The table lists the entropy at 298 K, band gap, linear thermal expansion coefficient at 300 K and Poisson's ratio of 12 crystals that contain magnesium, calculated with PBEsol in VASP 6.6.1.

| crystal | structure | entropy at 298 K (J/(K·mol of atoms)) | band gap (eV) | linear thermal expansion at 300 K (×10⁻⁶/K) | Poisson's ratio |
|---|---|---|---|---|---|
| MgAu | CsCl type | 41 | 0.000 | 19.08 | 0.3413 |
| CaMgCdSb2 | P3m1 | 41 | 0.576 | 14.34 | 0.2575 |
| Mg3PbSe4 | Pm-3m | 39 | 0.000 | 21.42 | 0.2487 |
| BaMg2BiAs | C2/m | 39 | 0.663 | 13.82 | 0.2241 |
| MgCd2S3 | Imm2 | 33 | 1.676 | 3.73 | 0.3666 |
| Mg4SiSn | P4/mmm | 30 | 0.000 | 15.21 | 0.2226 |
| Li2MgZnAs2 | P-4m2 | 28 | 1.013 | 16.06 | 0.2046 |
| MgZn3O4 | P-43m | 21 | 1.246 | 3.91 | 0.3675 |
| MgHf2B6 | R-3m | 13 | 0.000 | 5.45 | 0.1420 |
| MgB2 | P6/mmm | 11 | 0.000 | 8.23 | 0.1788 |
| MgSc3B8 | P6/mmm | 11 | 0.000 | 6.08 | 0.1344 |
| MgTiB4 | Pmmm | 10 | 0.000 | 6.25 | 0.1421 |

Highest value of Poisson's ratio: MgZn3O4, 0.3675. Lowest value: MgSc3B8, 0.1344. In most cases, a crystal whose entropy at 298 K is higher also has a higher Poisson's ratio. Compare BaMg2BiAs with MgZn3O4: the entropy at 298 K is 39 J/(K·mol of atoms) and 21 J/(K·mol of atoms), so BaMg2BiAs has the higher entropy at 298 K. The Poisson's ratio of BaMg2BiAs (0.2241) is nevertheless lower than that of MgZn3O4 (0.3675). Mean Poisson's ratio: 0.1493 for the 4 crystals that contain boron, 0.2791 for the rest.